## A survey of hydrogen interstitials by calculated maximum shift of a host atom and density of states near the Fermi level

Listed below are 15 hydrogen interstitials, each with its maximum shift of a host atom and density of states near the Fermi level as calculated with PBE in VASP.

| crystal | crystal structure | defect | max. shift of a host atom (Å) | DOS within 0.4 eV of the Fermi level (states/eV per atom) |
|---|---|---|---|---|
| Hf | hcp | H interstitial, cell of 37 atoms | 0.076 | 0.909 |
| Ir | fcc | H interstitial, cell of 28 atoms | 0.045 | 0.879 |
| Ni2B | I4/mcm | H interstitial, cell of 25 atoms | 0.042 | 0.569 |
| SrPt2 | cubic Laves | H interstitial, cell of 25 atoms | 0.134 | 0.548 |
| Ni3Si | Cu3Au type | H interstitial, cell of 33 atoms | 0.027 | 0.484 |
| ScNbH2 | Pmmm | H interstitial, cell of 33 atoms | 0.078 | 0.441 |
| LiMg | Amm2 | H interstitial, −1.5% biaxial strain in the (10-10) plane, cell of 33 atoms | 0.076 | 0.424 |
| Mg | hcp | H interstitial, cell of 37 atoms | 0.068 | 0.386 |
| HfTaN2 | P-6m2 | H interstitial, cell of 37 atoms | 0.044 | 0.312 |
| Hf2CS | R-3m | H interstitial, cell of 29 atoms | 0.269 | 0.250 |
| Sc2PBr3 | P4/mmm | H interstitial, cell of 25 atoms | 0.142 | 0.238 |
| NiIrSi2 | Pmn2_1 | H interstitial, cell of 33 atoms | 0.161 | 0.229 |
| Al3As3N8 | Pm | H interstitial, cell of 29 atoms | 0.196 | 0.080 |
| CdSe | rock salt | H interstitial, cell of 33 atoms | 0.237 | 0.075 |
| InN | I4/mmm | H interstitial, −0.75% biaxial strain in the (001) plane, cell of 33 atoms | 0.251 | 0.054 |

Of the crystals listed, the H interstitial in Hf2CS has the largest maximum shift of a host atom, 0.269 Å, and the H interstitial in Ni3Si the smallest, 0.027 Å. Where the maximum shift of a host atom is larger, the density of states near the Fermi level is usually lower. For the H interstitial in SrPt2, the maximum shift of a host atom of 0.134 Å exceeds the 0.044 Å of the H interstitial in HfTaN2, yet its density of states near the Fermi level is higher, 0.548 states/eV per atom against 0.312 states/eV per atom, contrary to the trend.